### Calculated density of states near the Fermi level and Fermi velocity of crystals of two elements

Using VASP 6.6.1 with r2SCAN, we computed density of states near the Fermi level and Fermi velocity for 10 crystals of two elements. The values follow. Prior to these runs, each structure was relaxed with PBE+D3(BJ). Only the mean atomic mass is not a calculated quantity, as it is set by the formula.

```
crystal            DOS within 0.2 eV of the Fermi level (states/eV per atom)  mean Fermi velocity (×10⁵ m/s)  mean atomic mass (u)
CoS (P4/nmm)                                                           0.615                             3.9                  45.5
NbS2 (R3m)                                                             0.841                             2.5                  52.3
CuSe (P4/nmm)                                                          0.661                             4.9                  71.3
TaS2 (CdI2 type)                                                       0.447                             5.8                  81.7
WP2 (I4/mmm)                                                           0.529                             7.1                  81.9
InSe (rock salt)                                                       0.477                             8.6                  96.9
WGe2 (I4/mmm)                                                          0.209                             4.8                 109.7
TaSe2 (CdI2 type)                                                      0.457                             5.9                 113.0
ZrTe2 (CdI2 type)                                                      0.276                             5.2                 115.5
PtTe2 (CdI2 type)                                                      0.401                             5.9                 150.1
```

Crystals whose mean atomic mass is higher tend to have a lower density of states near the Fermi level. Compared with TaS2, InSe has a higher mean atomic mass (96.9 u, 81.7 u) and still a higher density of states near the Fermi level (0.477 states/eV per atom, 0.447 states/eV per atom). Mean density of states near the Fermi level: 0.634 states/eV per atom for the 3 crystals that contain sulfur, 0.430 states/eV per atom for the others. The highest density of states near the Fermi level belongs to NbS2 (0.841 states/eV per atom), the lowest to WGe2 (0.209 states/eV per atom).